**Table of maximum atomic spin moment, change in volume per atom and distance to the site's neighbours for point defects in crystals that contain phosphorus**

Here we look at 6 point defects in crystals that contain phosphorus. Their maximum atomic spin moment, change in volume per atom and distance to the site's neighbours were calculated with r2SCAN in VASP and are given in the table.

```
crystal     crystal structure                      defect  max. spin moment of an atom (μB)  change in volume (%)  mean distance to neighbours (Å)
MnAgPO4                   P-1  Si-doped, cell of 28 atoms                             4.466                  -1.8                            1.641
Li4HgP2                  R-3m  Mn-doped, cell of 28 atoms                             4.004                  -1.2                            2.623
Mn6Ni16P7               Fm-3m  Cl-doped, cell of 29 atoms                             3.821                   0.8                            2.249
Cs2TiPCl                P-6m2  Se-doped, cell of 35 atoms                             1.511                   1.3                            2.632
Al5GaAs3P3               P3m1   O-doped, cell of 36 atoms                             0.142                  -2.0                            2.244
BaPS3                  P2_1/c                      25% Ge                             0.100                   2.2                            2.268
```

Of the crystals in the table, BaPS3 with 25% Ge has the largest change in volume per atom, at 2.2 %, and O-doped Al5GaAs3P3 has the smallest change in volume per atom, at -2.0 %. The change in volume per atom and the distance to the site's neighbours mostly rise together here. Not every pair fits. Si-doped MnAgPO4 has a change in volume per atom of -1.8 % and O-doped Al5GaAs3P3 one of -2.0 %, so the change in volume per atom of Si-doped MnAgPO4 is larger, but the distance to the site's neighbours of Si-doped MnAgPO4 is smaller: 1.641 Å, compared with 2.244 Å for O-doped Al5GaAs3P3.